The table below lists the volume per atom and density of 7 crystals of four elements, as calculated with PBEsol in VASP 6.6.1. Unlike the other columns, the mean atomic mass was not calculated but taken from the formula.

```json
[
  {"crystal": "Rb2Sn2BrCl5 (Cmmm)", "volume per atom (Å³)": 34.12, "density (g/cm³)": 3.2, "mean atomic mass (u)": 66.6},
  {"crystal": "GaInSbAs (P2)", "volume per atom (Å³)": 28.40, "density (g/cm³)": 5.6, "mean atomic mass (u)": 95.3},
  {"crystal": "GaIn5As3N3 (Cm)", "volume per atom (Å³)": 20.23, "density (g/cm³)": 6.2, "mean atomic mass (u)": 75.9},
  {"crystal": "Sc2Au2Se3O3 (C2)", "volume per atom (Å³)": 17.59, "density (g/cm³)": 7.3, "mean atomic mass (u)": 76.9},
  {"crystal": "LaAl2BiO6 (Fm-3m)", "volume per atom (Å³)": 10.66, "density (g/cm³)": 7.8, "mean atomic mass (u)": 49.8},
  {"crystal": "ZrHf2SiO8 (I-42m)", "volume per atom (Å³)": 10.47, "density (g/cm³)": 8.0, "mean atomic mass (u)": 50.4},
  {"crystal": "Sc3Ir2RuP3 (Amm2)", "volume per atom (Å³)": 14.75, "density (g/cm³)": 8.9, "mean atomic mass (u)": 79.3}
]
```

- Of all the crystals listed, Sc3Ir2RuP3 has the highest density (8.9 g/cm³) and Rb2Sn2BrCl5 the lowest (3.2 g/cm³).
- Crystals with a larger volume per atom mostly have a lower density.
- An exception is Sc3Ir2RuP3: its volume per atom is larger than that of LaAl2BiO6 (14.75 Å³ against 10.66 Å³), yet its density is higher (8.9 g/cm³ against 7.8 g/cm³).
- Although the atoms of Sc3Ir2RuP3 take up more room than those of LaAl2BiO6, Sc3Ir2RuP3 has the higher density. The reason is its larger mean atomic mass, 79.3 u compared with 49.8 u, since density equals mean atomic mass over volume per atom.
- Dividing the table into the 3 crystals that contain oxygen and those that do not gives mean density values of 7.7 g/cm³ and 6.0 g/cm³ respectively.